# The minimum optical phonon frequency, c-axis product of resistivity and mean free path, basal-plane Drude plasma energy and Debye temperature of crystals of space group P4/mmm from calculation

For each of 8 crystals of space group P4/mmm, the table gives the minimum optical phonon frequency, c-axis product of resistivity and mean free path, basal-plane Drude plasma energy and Debye temperature as calculated with PBE in VASP.

| crystal | min. optical phonon at Γ (cm⁻¹) | c-axis product of resistivity and mean free path (×10⁻¹⁶ Ω m²) | basal-plane Drude plasma energy (eV) | elastic Debye temperature (K) |
|---|---|---|---|---|
| AlCo2Ir | 150.3 | 13.9 | 5.2 | 405 |
| NbAlCo2 | 161.9 | 8.6 | 5.2 | 490 |
| FeNi | 201.0 | 8.1 | 6.4 | 480 |
| ZnNi | 207.0 | 6.6 | 5.3 | 389 |
| ZrHfGe2 | 81.5 | 36.3 | 2.6 | 291 |
| Al2CoCu | 148.5 | 11.1 | 5.8 | 492 |
| HfNbC2 | 185.6 | 9.0 | 5.8 | 637 |
| NiMo | 174.6 | 7.5 | 7.2 | 431 |

In this set, ZnNi has the highest minimum optical phonon frequency and ZrHfGe2 the lowest minimum optical phonon frequency, with values of 207.0 cm⁻¹ and 81.5 cm⁻¹. Where the minimum optical phonon frequency is higher, the c-axis product of resistivity and mean free path is mostly smaller.

The tendency does not hold for AlCo2Ir and Al2CoCu. With 150.3 cm⁻¹ against 148.5 cm⁻¹, AlCo2Ir has the higher minimum optical phonon frequency, but its c-axis product of resistivity and mean free path, 13.9 ×10⁻¹⁶ Ω m², is larger than that of Al2CoCu, 11.1 ×10⁻¹⁶ Ω m². For the crystals that contain nickel, 3 in all, the mean minimum optical phonon frequency comes to 194.2 cm⁻¹, against 145.6 cm⁻¹ for the remaining ones.